The density of states near the Fermi level and formation energy of crystals of space group P3m1

Calculated with r2SCAN in the unnamed code, the density of states near the Fermi level and formation energy of 15 crystals of space group P3m1 are set out below.

| crystal | DOS within 0.2 eV of the Fermi level (states/eV per atom) | formation energy (eV/atom) |
|---|---|---|
| Ta2Nb2CN3 | 0.5 | -0.98 |
| TiTaSi2C4 | 0.3 | -0.20 |
| Ta2V2CN | 0.4 | -0.78 |
| HfTiPC | 0.5 | -0.95 |
| TiTaN | 0.3 | -1.27 |
| TiCoN2 | 0.4 | -0.79 |
| TaWMoC3 | 0.4 | -0.14 |
| TiWSiC3 | 0.4 | 0.02 |
| Nb4MoCN4 | 0.2 | -0.97 |
| TaNbGe | 0.4 | 0.02 |
| Ta2WCN2 | 0.1 | -0.90 |
| ZrHfNb2N4 | 0.3 | -1.56 |
| GaIn2Sb3 | 0.0 | -0.22 |
| MgCd2CoO4 | 0.1 | -1.53 |
| TiCrSiC3 | 0.2 | -0.02 |

No clear pattern links the density of states near the Fermi level to the formation energy in these data. Averaged over the 3 crystals that contain silicon, the formation energy is -0.07 eV/atom. For the others the mean is -0.84 eV/atom.